Calculated band gaps for crystals that contain antimony

In this experiment 7 crystals that contain antimony were calculated with AM05 in Quantum ESPRESSO, and their band gaps are set out below. Before these calculations, all structures were relaxed with LDA. The mean atomic mass is not a calculated result. It follows directly from the chemical formula.

| crystal | band gap (eV) | mean atomic mass (u) |
|---|---|---|
| B6Sb5N (P3m1) | 0.0 | 57.3 |
| In3SbAsP (Imm2) | 0.0 | 95.4 |
| B6Sb5P (P3m1) | 0.5 | 58.7 |
| B6Sb5As (P3m1) | 0.6 | 62.4 |
| Cs4Mg2SbAsI2 (Cm) | 1.3 | 103.1 |
| Cs2MgSbI (Cc) | 1.3 | 107.8 |
| Li2TaSbO6 (R3) | 3.3 | 41.3 |

Each step down the group gives a higher value of band gap: B6Sb5N 0.0 eV, B6Sb5P 0.5 eV, B6Sb5As 0.6 eV. The mean atomic mass and the band gap show no evident connection here. Averaged over the 3 crystals that contain boron, the band gap is 0.4 eV, against 1.5 eV for the others.

Whether all of these crystals can actually be made is not established by calculations of this kind, and some exist only as theoretical structures.